**Computed elastic constant C11, formation energy, shear modulus and density for crystals that contain silver**

Each row of the table belongs to one of 9 crystals that contain silver and gives elastic constant C11, formation energy, shear modulus and density, calculated with r2SCAN in the unnamed plane-wave code.

```
crystal            C11 (GPa)  formation energy (eV/atom)  shear modulus (GPa)  density (g/cm³)
AgPdSn2 (P-3m1)          104                     -0.2119                   22             8.70
LiAg7 (Fm-3m)            115                     -0.0567                   33             9.30
Cu3Ag3Sn2 (P-6m2)        134                      0.1129                   33             9.42
NiCuAgSn (F-43m)         143                      0.0531                   31             9.72
TaAg4 (I4/m)             171                      0.4096                   36            11.89
TiAl2Ag (P-6m2)          191                     -0.2236                   67             5.34
Sr2AgSbO6 (I4/m)         215                     -1.9144                   25             6.19
AgRh3 (P4/mmm)           382                      0.1343                   97            11.86
CuAgIrRu (P4mm)          390                      0.1620                   98            13.62
```

- At the top of the range, CuAgIrRu reaches an elastic constant C11 of 390 GPa. At the bottom stands AgPdSn2 with 104 GPa.
- On the whole, the crystals with a higher elastic constant C11 are also those with a higher shear modulus, with some exceptions.
- Against the trend, the shear modulus of Sr2AgSbO6 (25 GPa) is lower than that of LiAg7 (33 GPa), even though the elastic constant C11 of Sr2AgSbO6 is higher, 215 GPa against 115 GPa.
- A mean elastic constant C11 of 127 GPa belongs to the 3 crystals that contain tin. For the remaining crystals it is 244 GPa.